This table gives the band gap, density and volume per atom of 16 crystals of four elements. All values were calculated with LDA using CP2K 2026.2.

```
crystal      structure  band gap (eV)  density (g/cm³)  volume per atom (Å³)
Na3InCo2O6        C2/m           0.86             5.53                 9.950
AlB5P2N4          P3m1           0.00             2.65                10.398
Co2Ni2Si3Ge         Pm           0.00             7.03                11.584
YScInN3           Pmmm           0.66             6.46                12.450
Na4SeSO8          F222           3.64             3.11                12.606
ZrTi2Pb3O9          Pm           1.93             8.28                12.736
ZrSnPb2O6         I4mm           2.14             8.80                13.596
TiSn3Se4S4         R3m           0.00             5.09                23.053
Cd3Hg3SeS5          Cm           0.00             6.49                25.125
Al2Ga2Sb3P        Amm2           0.00             4.73                25.897
Ga2InBiAs2        P3m1           0.00             6.35                26.708
Al5InSb4As2         Cm           0.58             4.54                27.039
Ca6As2PI3         C2/m           1.38             3.89                28.513
HgPb3Te3S         Pmm2           0.23             8.53                30.089
CdPbSeS           Pmm2           0.55             5.91                30.254
Ga2InBiSb2        P3m1           0.00             6.38                30.681
```

A similar volume per atom does not imply a similar band gap, as Na4SeSO8 and ZrTi2Pb3O9 show: their volumes per atom are 12.606 Å³ and 12.736 Å³, their band gaps 3.64 eV and 1.93 eV. The band gaps show no clear dependence on the volumes per atom in this table. The mean band gap is 2.14 eV among the 4 crystals that contain oxygen and 0.28 eV among the others.